This table holds product of resistivity and mean free path, shear modulus and electron–phonon coupling constant of 12 crystals that contain copper, all worked out by calculation in the unnamed plane-wave code with PBEsol.

```
crystal     structure  resistivity × mean free path (×10⁻¹⁶ Ω m²)  shear modulus (GPa)  electron–phonon coupling λ
TiCuAg           P3m1                                         9.2                 29.8                       1.158
AlCu2Pt         I-4m2                                         9.2                 58.0                       0.270
AlCuW            Imma                                        21.6                132.4                       0.258
Cu3Au      Cu3Au type                                         9.5                 56.1                       0.149
AlCu2Ru         F-43m                                        13.2                 59.7                       0.165
InCu4Au         F-43m                                         9.2                 42.8                       0.390
Nb2CuRu        I4/mmm                                         7.7                 47.2                       0.929
Ti3AlCu2       P4/mmm                                         9.4                 55.1                       0.443
CuAuSn2         P-3m1                                         9.8                 31.9                       0.387
Al3NiCuPt        P4mm                                        10.6                 55.2                       0.501
TiAlCuW         F-43m                                        18.4                 42.5                       0.308
TiCuW          P4/nmm                                        11.2                 92.1                       0.256
```

On the whole, the shear modulus is lower where the electron–phonon coupling constant is larger. Al3NiCuPt and TiAlCuW are an exception. The electron–phonon coupling constant of Al3NiCuPt, 0.501, exceeds that of TiAlCuW, 0.308, yet the shear modulus of Al3NiCuPt is higher: 55.2 GPa against 42.5 GPa. At the top of the range in shear modulus stands AlCuW, with 132.4 GPa. At the bottom stands TiCuAg, with 29.8 GPa.